Crystals of space group C222 that contain iridium and their calculated density and lattice parameter b

This entry collects the density and lattice parameter b of 7 crystals of space group C222 that contain iridium. The values are results of PBEsol calculations performed with VASP. Some of these crystals exist only on paper, and calculations of this type do not indicate whether all of them can be produced.

```
crystal	density (g/cm³)	b (Å)
NiCu2Ir2Ru3	14.174	7.561
Al8CoNiIr2	6.669	8.295
Al8NiRhIr2	6.847	8.322
Al8NiCuIr2	6.710	8.426
Al8CuPtIr2	7.662	8.439
Al8NiAgIr2	6.856	8.461
HfVIr2O8	8.446	9.667
```

The values of the lattice parameter b and those of the density vary independently of one another, as far as this table shows. Averaged over the 3 crystals that contain copper, the lattice parameter b amounts to 8.142 Å. For the others, the average is 8.686 Å. The values of lattice parameter b lie between 7.561 Å, found for NiCu2Ir2Ru3, and 9.667 Å, found for HfVIr2O8.